The table holds mean nearest-neighbour distance and surface energy for 18 films that contain sodium. The values come from PET-OMat-S calculations run in UPET.

| crystal | crystal structure | film | mean nearest-neighbour distance (Å) | surface energy (J/m²) |
|---|---|---|---|---|
| Na4SnS4(001) | P-42_1c | 6.9 Å | 2.5956 | 0.337 |
| K2NaCl3(110) | I4/mmm | 6.2 Å | 2.9002 | 0.102 |
| Na2MnN2(11-20) | P-3m1 | 7.4 Å | 2.0230 | -0.128 |
| NaAuTe(11-20) | P6_3/mmc | 9.4 Å | 2.7810 | 0.069 |
| BaNa9(11-20) | P-6m2 | 7.8 Å | 3.6412 | 0.179 |
| NaHg2(11-20) | P6/mmm | 10.3 Å | 3.1448 | 0.285 |
| Na5I2Cl3(100) | C2/m | 12.3 Å | 2.7790 | 0.220 |
| NaBiS2(11-20) | R-3m | 8.1 Å | 2.6418 | 0.341 |
| Na5LiC6(010) | Imm2 | 18.2 Å | 1.8927 | 0.397 |
| NaTl(001) | Fd-3m | 13.4 Å | 3.3078 | 0.318 |
| Na3Bi(110) | Fm-3m | 5.4 Å | 3.1869 | 0.252 |
| Na3Sb(10-10) | P6_3/mmc | 9.3 Å | 2.9922 | 0.553 |
| NaSnP(11-20) | P6_3mc | 5.9 Å | 2.6595 | 0.509 |
| NaLiCl2O8(010) | Amm2 | 3.4 Å | 1.5956 | 0.156 |
| Na2CuO2(010) | Immm | 9.1 Å | 2.0897 | 0.536 |
| NaNbO3(11-20) | R3c | 11.0 Å | 1.9980 | 0.746 |
| NaLiC2(100) | Imm2 | 4.1 Å | 1.8012 | 0.262 |
| NaAlO2(010) | Pna2_1 | 3.5 Å | 1.8395 | 1.355 |

No clear link between mean nearest-neighbour distance and surface energy appears here. Na2MnN2(11-20) (mean nearest-neighbour distance 2.0230 Å) and NaNbO3(11-20) (mean nearest-neighbour distance 1.9980 Å) are close in mean nearest-neighbour distance but differ clearly in surface energy, -0.128 J/m² against 0.746 J/m².